**Table of formation energy, density and mean nearest-neighbour distance for crystals of space group P6_3/mmc**

For 8 crystals of space group P6_3/mmc, the formation energy, density and mean nearest-neighbour distance were calculated with revTPSS. The program used was VASP. The table below shows the results. The column with the mean atomic mass was not calculated. It is obtained from the formula of each crystal.

```
crystal	formation energy (eV/atom)	density (g/cm³)	mean atomic mass (u)	mean nearest-neighbour distance (Å)
ScN	-1.841	3.604	29.5	2.1556
Ni2Si	-0.601	7.624	48.5	2.3039
Ta2GaC	-0.626	13.147	110.9	2.3260
Ni2Ge	-0.380	9.422	63.3	2.3464
CuSe	0.005	6.003	71.3	2.3618
TaMn2	-0.230	12.704	96.9	2.4757
InNi2	-0.041	9.583	77.4	2.4933
Ni2Sn	-0.232	9.745	78.7	2.4935
```

When the crystals are compared by formation energy, those with a higher formation energy mostly also have a larger mean nearest-neighbour distance. The tendency does not hold for CuSe and Ni2Sn. For CuSe, the formation energy is 0.005 eV/atom and the mean nearest-neighbour distance is 2.3618 Å. For Ni2Sn, they are -0.232 eV/atom and 2.4935 Å. So CuSe has the higher formation energy but the smaller mean nearest-neighbour distance. Of all crystals in the table, Ni2Sn has the largest mean nearest-neighbour distance and ScN the smallest. Consider the series Ni2Si 2.3039 Å, Ni2Ge 2.3464 Å, Ni2Sn 2.4935 Å. One element is replaced by the next one down the same group, and each time the mean nearest-neighbour distance increases.